## Table: maximum shift of a host atom, gap between filled and empty levels and maximum atomic spin moment, fluorine interstitials

For each of 17 fluorine interstitials, the maximum shift of a host atom, gap between filled and empty levels and maximum atomic spin moment were calculated with r2SCAN, using VASP 6.6.1, and are entered in the table.

\begin{tabular}{lrrrrr}
\hline
crystal & crystal structure & defect & max. shift of a host atom (Å) & gap between filled and empty levels (eV) & max. spin moment of an atom (μB) \\
\hline
K2GeF6 & P-3m1 & F interstitial, cell of 28 atoms & 0.56 & 2.509 & 0.6 \\
MgZnO2 & R-3m & F interstitial, cell of 29 atoms & 1.51 & 1.919 & 0.4 \\
B2O3 & P3\_121 & F interstitial, cell of 46 atoms & 0.72 & 1.390 & 0.5 \\
Al2GaInO6 & Cm & F interstitial, cell of 31 atoms & 0.91 & 0.729 & 0.5 \\
ZrHfGe2O8 & I-4 & F interstitial, cell of 25 atoms & 0.56 & 0.589 & 0.3 \\
CaH2 & Pnma & F interstitial, cell of 25 atoms & 2.76 & 0.569 & 0.1 \\
PbF2 & Pnma & F interstitial, cell of 25 atoms & 1.20 & 0.470 & 0.3 \\
TeO2 & P4\_12\_12 & F interstitial, cell of 25 atoms & 1.07 & 0.359 & 0.2 \\
NaAuF4 & I4/mcm & F interstitial, cell of 25 atoms & 0.22 & 0.149 & 0.5 \\
WMoO6 & P4mm & F interstitial, cell of 33 atoms & 0.25 & 0.129 & 0.7 \\
LiIO3 & P6\_3 & F interstitial, cell of 31 atoms & 1.57 & 0.100 & 0.1 \\
ZrHf2GeO8 & I-42m & F interstitial, cell of 25 atoms & 0.34 & 0.019 & 0.2 \\
CsF & rock salt & F interstitial, cell of 33 atoms & 0.23 & 0.000 & 0.2 \\
NaLi3S2 & Fd-3m & F interstitial, cell of 25 atoms & 0.40 & 0.000 & 0.1 \\
Rb4MoS4 & P-43m & F interstitial, cell of 37 atoms & 0.12 & 0.000 & 1.3 \\
La2O3 & P-3m1 & F interstitial, cell of 31 atoms & 0.15 & 0.000 & 0.1 \\
AlF3 & ReO3 type & F interstitial, cell of 33 atoms & 0.03 & 0.000 & 0.7 \\
\hline
\end{tabular}

In crystals whose gap between filled and empty levels is larger, the maximum shift of a host atom is mostly larger. The F interstitial in K2GeF6 goes against this: its gap between filled and empty levels is larger than that of the F interstitial in LiIO3 (2.509 eV against 0.100 eV), yet its maximum shift of a host atom of 0.56 Å is smaller than the 1.57 Å of the F interstitial in LiIO3. The F interstitial in NaAuF4 and the F interstitial in NaLi3S2 likewise break the pattern. Although the gap between filled and empty levels of the F interstitial in NaAuF4 is larger (0.149 eV against 0.000 eV), its maximum shift of a host atom is smaller (0.22 Å against 0.40 Å).